Calculations with SevenNet-l3i5 in SevenNet provided the maximum shift of a host atom, outward shift of the neighbours and defect formation energy of the 10 point defects in crystals that contain oxygen collected in the following table.

| crystal | crystal structure | defect | max. shift of a host atom (Å) | mean outward shift of neighbours (Å) | defect formation energy (eV) |
|---|---|---|---|---|---|
| ZnAl2O4 | spinel | O vacancy, cell of 27 atoms | 0.6 | -0.151 | 6.25 |
| InGaZnO4 | R3m | O vacancy (next to 3 In and 1 Zn), cell of 27 atoms | 0.3 | -0.128 | 4.44 |
| BaSrHfTiO6 | F-43m | Sr-on-Ba antisite, cell of 40 atoms | 0.0 | -0.033 | -0.16 |
| Ba2TiTaO6 | P4/mmm | O vacancy (next to 1 Ta and 1 Ti), cell of 29 atoms | 0.1 | 0.040 | 6.22 |
| SrCaTi2O6 | I-42m | O vacancy (site 2 of 2), cell of 39 atoms | 0.2 | 0.131 | 4.95 |
| KLaTi2O6 | Amm2 | O vacancy (site 1 of 4), cell of 29 atoms | 0.5 | 0.139 | 4.75 |
| LiTi2O4 | spinel | Ti vacancy, cell of 27 atoms | 0.3 | 0.196 | 3.16 |
| MgZnO2 | Cm | Mg vacancy (site 3 of 4), cell of 31 atoms | 0.5 | 0.298 | 7.85 |
| Ta3NbO10 | Amm2 | O vacancy (site 5 of 6), cell of 27 atoms | 0.5 | 0.375 | 6.22 |
| BaSrIn2O5 | Cc | In vacancy (4-fold site), cell of 35 atoms | 1.3 | 0.530 | 6.43 |

The defect formation energy ranges from -0.16 eV for the Sr-on-Ba antisite in BaSrHfTiO6 to 7.85 eV for the Mg vacancy in MgZnO2. The defect formation energy and the maximum shift of a host atom vary largely in the same direction: a higher defect formation energy usually coincides with a larger maximum shift of a host atom. The O vacancy in Ba2TiTaO6 and the O vacancy in InGaZnO4 do not follow the tendency. The defect formation energy is 6.22 eV for the O vacancy in Ba2TiTaO6 and 4.44 eV for the O vacancy in InGaZnO4, so higher for the O vacancy in Ba2TiTaO6, while the maximum shift of a host atom of the O vacancy in Ba2TiTaO6 (0.1 Å) is smaller than that of the O vacancy in InGaZnO4 (0.3 Å). On average, the defect formation energy is 3.78 eV for the 5 crystals that contain titanium and 6.24 eV for the others.

The defects are treated as neutral, and their energies refer to the exchange of atoms with the pure elements.